Calculations with PET-MAD-S 1.6 in UPET gave the Poisson's ratio, mean nearest-neighbour distance, elastic constant C33 and minimum optical phonon frequency of 13 crystals that contain scandium, which are collected in this table.

\begin{tabular}{lrrrr}
\hline
crystal & Poisson's ratio & mean nearest-neighbour distance (Å) & C33 (GPa) & min. optical phonon at Γ (cm⁻¹) \\
\hline
Sc3Al2InN6 (P3m1) & 0.33 & 2.002 & 219 & 68.5 \\
ScBSe3 (R-3c) & 0.28 & 2.106 & 77 & 61.1 \\
Sc4AlN5 (I4/m) & 0.19 & 2.139 & 400 & 76.6 \\
ScVC2 (R-3m) & 0.20 & 2.151 & 482 & 130.8 \\
ScCu2IN2 (P-6m2) & 0.36 & 2.168 & 185 & 42.3 \\
Sc2AlInN4 (R3m) & 0.24 & 2.189 & 451 & 120.7 \\
YSc4N5 (I4/m) & 0.17 & 2.213 & 375 & 205.4 \\
Y2Sc5GaN8 (P4/mmm) & 0.20 & 2.219 & 381 & -157.3 \\
YSc2N3 (P4/mmm) & 0.17 & 2.254 & 361 & 111.5 \\
Y2ScAlN4 (R3m) & 0.25 & 2.281 & 387 & 118.7 \\
ScAlGa2S6 (R3) & 0.33 & 2.403 & 149 & 89.2 \\
LaSc2S4I (P4/mmm) & 0.42 & 2.617 & 72 & -33.1 \\
Sc5GeTe4 (I4/m) & 0.27 & 2.779 & 155 & 61.0 \\
\hline
\end{tabular}

- Crystals with a higher elastic constant C33 mostly had a lower Poisson's ratio.
- Sc2AlInN4 and YSc2N3 went against this. With an elastic constant C33 of 451 GPa, Sc2AlInN4 exceeded YSc2N3, at 361 GPa, yet the Poisson's ratio of Sc2AlInN4 was 0.24 and thus higher than the 0.17 of YSc2N3.
- Of the crystals in the table, 4 contain yttrium. Their Poisson's ratio averaged 0.20, whereas the others averaged 0.29.

In the table of phonon frequencies, a negative value was used to record an imaginary frequency, which showed that the structure in this form was not stable.